Data brief: Young's modulus and density of crystals of four elements

The table lists Young's modulus and density for 8 crystals of four elements. All values were calculated with PET-MAD-S 1.6 in UPET.

| crystal | structure | Young's modulus (GPa) | density (g/cm³) |
|---|---|---|---|
| Hf2TaNbC4 | Imma | 411 | 12.031 |
| HfTi4CN4 | R3m | 403 | 7.181 |
| TaNbAsP | Imm2 | 243 | 9.467 |
| YSc3Al2N6 | Pm | 235 | 4.329 |
| Hf3Rh3SiGe2 | P-6 | 211 | 11.691 |
| AlGaIn2N4 | Pm | 204 | 6.035 |
| Al3GaB2P6 | Cm | 165 | 2.864 |
| Ca2Li2AsP | Pmm2 | 76 | 2.688 |

The density spans from 2.688 g/cm³ for Ca2Li2AsP to 12.031 g/cm³ for Hf2TaNbC4. Sorting by Young's modulus roughly sorts by density too. The crystals with a higher Young's modulus mostly show a higher density.

The trend fails for HfTi4CN4 and Hf3Rh3SiGe2. By Young's modulus, HfTi4CN4 is ahead: 403 GPa against 211 GPa. By density, the result is lower for HfTi4CN4: 7.181 g/cm³ against 11.691 g/cm³. Hf2TaNbC4 and HfTi4CN4 match closely in Young's modulus (411 GPa, 403 GPa). They part clearly in density (12.031 g/cm³, 7.181 g/cm³). Mean density: 10.301 g/cm³ for the 3 crystals that contain hafnium, 5.077 g/cm³ for all others.